**Worked example with point defects in crystals that contain silver and their substitution energy and distance to the site's neighbours**

In this example we computed the substitution energy and distance to the site's neighbours of 16 point defects in crystals that contain silver. Every calculation used PBEsol and was run in VASP.

```
crystal      crystal structure                                                               defect  substitution energy (eV)  mean distance to neighbours (Å)
AlAgTe2                   P3m1                                           Pb-doped, cell of 36 atoms                     0.533                             3.03
Cu3AgI4                  P-43m                                           Cd-doped, cell of 32 atoms                     1.013                             2.97
AgInTe2                   R-3m                                           Mg-doped, cell of 28 atoms                    -0.631                             2.96
TiAg                    P4/nmm                                           Au-doped, cell of 32 atoms                    -0.631                             2.88
Ta6AgAu                   Pm-3                                           Pd-doped, cell of 32 atoms                    -1.561                             2.88
Ag                         fcc                                           Mn-doped, cell of 27 atoms                     0.744                             2.84
InAgSe2                   R-3m                                           Sn-doped, cell of 28 atoms                    -0.017                             2.83
TiAlCoAg                  P4mm  Hf-doped, −3.6% biaxial strain in the (001) plane, cell of 32 atoms                     0.166                             2.80
Ag2Se               P2_12_12_1                                            S-doped, cell of 24 atoms                     0.060                             2.59
AgAuTe4                   P2/c                                            S-doped, cell of 24 atoms                     0.175                             2.50
Ga3AgAs2Se2              P-4m2                                           Al-doped, cell of 32 atoms                    -0.430                             2.44
Ga2AgSbS5                    –                                    Ru-doped, sheet, cell of 36 atoms                    -0.472                             2.40
Ag2O                      Cmme  Mg-doped, +1.6% biaxial strain in the (110) plane, cell of 24 atoms                    -2.849                             1.88
Ba2AgIO6                 Fm-3m                                           Br-doped, cell of 40 atoms                     3.679                             1.88
ZnAg2SiO4                   Pc                                           Ga-doped, cell of 32 atoms                     4.439                             1.85
Ag2CO3                  P2_1/m                                           Ge-doped, cell of 36 atoms                     0.198                             1.73
```

Sorting the crystals by substitution energy did not put the distance to the site's neighbours in any clear order. The largest distance to the site's neighbours in the table belonged to Pb-doped AlAgTe2, with 3.03 Å, and the smallest to Ge-doped Ag2CO3, with 1.73 Å.

The defect energies were for neutral defects, with atoms exchanged with the pure elements.